Each row is one of 9 films with (111) faces. The columns hold maximum atomic spin moment and work function. The values come from r2SCAN calculations run in the unnamed code. The input structures had been relaxed with PBEsol.

```
crystal         crystal structure                    film  max. spin moment of an atom (μB)  work function (eV)
MnPt3(111)             Cu3Au type                  11.2 Å                             4.197                5.16
Fe2Ni3Pt3(111)                  –  8 Å, Pt at the surface                             3.201                5.28
FeNi3(111)                      –  8 Å, Ni at the surface                             3.187                5.10
Fe3Pt(111)                      –  8 Å, Pt at the surface                             3.152                5.01
Fe2Co3Ni3(111)                  –  8 Å, Co at the surface                             3.064                5.09
CoNi6Cu(111)                    –  8 Å, Co at the surface                             2.089                4.98
Rb2OsBr6(111)               Fm-3m                  11.9 Å                             1.247                5.09
Ni3Cu(111)             Cu3Au type                   6.0 Å                             0.792                4.97
Ni6CuAg(111)                    –  8 Å, Ag at the surface                             0.701                4.95
```

A larger maximum atomic spin moment tends to go with a larger work function. Fe3Pt(111) and Rb2OsBr6(111) are one exception to this. The maximum atomic spin moment of Fe3Pt(111) is larger (3.152 μB against 1.247 μB). Its work function is smaller (5.01 eV against 5.09 eV). For the 3 crystals that contain copper, the work function averages 4.97 eV. For all others it averages 5.12 eV.